Computed density and volume per atom of crystals that contain magnesium

Using VASP with PBE, we computed the density and volume per atom of 16 crystals that contain magnesium. The results are listed in the table. The mean atomic mass followed from the formula and was therefore not one of the calculated results.

| crystal | structure | density (g/cm³) | volume per atom (Å³) | mean atomic mass (u) |
|---|---|---|---|---|
| MgC3 | Cu3Au type | 2.88 | 8.7 | 15.08 |
| MgC2 | fluorite | 2.42 | 11.1 | 16.11 |
| Mg2Si3N3 | Cmm2 | 2.59 | 14.0 | 21.86 |
| Mg5SiN2 | P6/mmm | 2.06 | 17.9 | 22.20 |
| Mg3TiN | Pm-3m | 2.71 | 16.6 | 26.96 |
| CaMg4 | Pm-3m | 1.49 | 30.5 | 27.46 |
| Mg2GeN2 | I4/mmm | 4.16 | 11.9 | 29.85 |
| MgZn2O3 | I-4m2 | 4.56 | 12.3 | 33.84 |
| Mg3CdS4 | P4/mmm | 3.48 | 18.7 | 39.20 |
| SrMgCl4 | P4/mmm | 2.78 | 25.3 | 42.29 |
| MgSnO2 | P4_2/mmc | 3.09 | 23.5 | 43.75 |
| MgZn4O | P-6m2 | 5.28 | 15.8 | 50.30 |
| Mg3Hf | Cu3Au type | 4.79 | 21.8 | 62.85 |
| Mg3Cd2Te3 | P-4m2 | 5.45 | 25.9 | 85.07 |
| Ba2Mg | P6/mmm | 3.69 | 44.9 | 99.66 |
| MgTe5 | P-62m | 5.99 | 30.6 | 110.38 |

At the top end, the volume per atom of Ba2Mg was 44.9 Å³. At the bottom end was MgC3, with a volume per atom of 8.7 Å³. Crystals with a larger volume per atom tended to have a higher mean atomic mass as well. This did not hold for CaMg4 and MgZn4O. The volume per atom of CaMg4 was larger, 30.5 Å³ against 15.8 Å³, yet its mean atomic mass was lower, 27.46 u against 50.30 u. A second departure from the tendency appeared for Mg5SiN2 against MgZn2O3. The larger volume per atom belonged to Mg5SiN2 (17.9 Å³, compared with 12.3 Å³ for MgZn2O3), but the mean atomic mass we calculated for Mg5SiN2 (22.20 u) is lower than that for MgZn2O3 (33.84 u).